This memo covers 6 films with (010) faces. Their surface energy and mean nearest-neighbour distance come from LDA calculations run in VASP and are given in the table that follows.

```
crystal	crystal structure	film	surface energy (J/m²)	mean nearest-neighbour distance (Å)
Ta2VCN2(010)	Amm2	17.8 Å	3.9	1.964
SrLiSb(010)	Pnma	7.1 Å	0.8	2.854
HfTiSi2(010)	P2_1/m	3.7 Å	2.3	2.508
TaSeN(010)	P2_1/c	11.5 Å	1.1	2.179
Na3Pb2(010)	Cmmm	5.3 Å	0.4	3.181
ScInN2(010)	C2/m	8.0 Å	2.5	2.158
```

The surface energy spans a range from 0.4 J/m² for Na3Pb2(010) up to 3.9 J/m² for Ta2VCN2(010). The table shows an inverse tendency between mean nearest-neighbour distance and surface energy. A larger mean nearest-neighbour distance mostly comes with a lower surface energy. HfTiSi2(010) and TaSeN(010) go against this tendency. The mean nearest-neighbour distance of HfTiSi2(010) (2.508 Å) is larger than that of TaSeN(010) (2.179 Å), yet its surface energy (2.3 J/m²) is higher than the surface energy of TaSeN(010) (1.1 J/m²).